Mean nearest-neighbour distance and formation energy of crystals of space group P-4m2

The data set covers 10 crystals of space group P-4m2. For each of them it gives the mean nearest-neighbour distance and formation energy, calculated with PBEsol using VASP 6.6.1.

```
crystal         mean nearest-neighbour distance (Å)  formation energy (eV/atom)
AlGa2Sb4As                                   2.6765                        0.06
Al4Bi3As                                     2.6555                        0.01
TaGe2Pb                                      2.5769                        0.71
Mg3Cu8Pd                                     2.5363                       -0.16
CdSnP2                                       2.5338                       -0.06
Ce4MnFe3Si4                                  2.5026                       -0.61
TlCuO2                                       2.0596                       -0.51
Hf2TiGeO8                                    1.9588                       -2.89
HfVRu2O8                                     1.9424                       -1.91
Zr2Hf2SiGe3O16                               1.7844                       -2.84
```

Of all entries, TaGe2Pb has the highest formation energy (0.71 eV/atom) and Hf2TiGeO8 the lowest (-2.89 eV/atom). On the whole, formation energy follows mean nearest-neighbour distance: where the mean nearest-neighbour distance is larger, the formation energy tends to be higher.

For AlGa2Sb4As and TaGe2Pb the tendency is reversed: mean nearest-neighbour distance 2.6765 Å against 2.5769 Å, formation energy 0.06 eV/atom against 0.71 eV/atom, so AlGa2Sb4As has the larger mean nearest-neighbour distance but the lower formation energy. Averaged over the 3 crystals that contain hafnium, the formation energy is -2.55 eV/atom, against -0.08 eV/atom for the rest.

Calculations of this kind do not show whether all of these crystals can be made. Some of them exist only on paper.